The table lists the lattice parameter c, maximum atomic spin moment, mean nearest-neighbour distance and band gap of 6 crystals of space group R-3 that contain chlorine, as calculated at the rVV10 level with the unnamed code.

```
crystal   c (Å)  max. spin moment of an atom (μB)  mean nearest-neighbour distance (Å)  band gap (eV)
Cu2ReCl6  17.39                               1.7                               2.2721            0.4
Li2ReCl6  17.11                               1.8                               2.4079            0.9
Au2ReCl6  17.31                               1.7                               2.4229            0.3
Na2ReCl6  16.85                               1.8                               2.4738            0.9
Ag2ReCl6  16.90                               1.7                               2.4355            0.7
VCl3      17.16                               1.7                               2.3932            0.0
```

The lattice parameter c and the mean nearest-neighbour distance are found to change in opposite directions in most cases. Not every pair fits. For Au2ReCl6 the lattice parameter c is 17.31 Å and the mean nearest-neighbour distance is 2.4229 Å. For Li2ReCl6 they are 17.11 Å and 2.4079 Å. The mean nearest-neighbour distance of Au2ReCl6 is larger, although its lattice parameter c is larger. Among the crystals listed, the lattice parameter c is largest for Cu2ReCl6, at 17.39 Å, and smallest for Na2ReCl6, at 16.85 Å.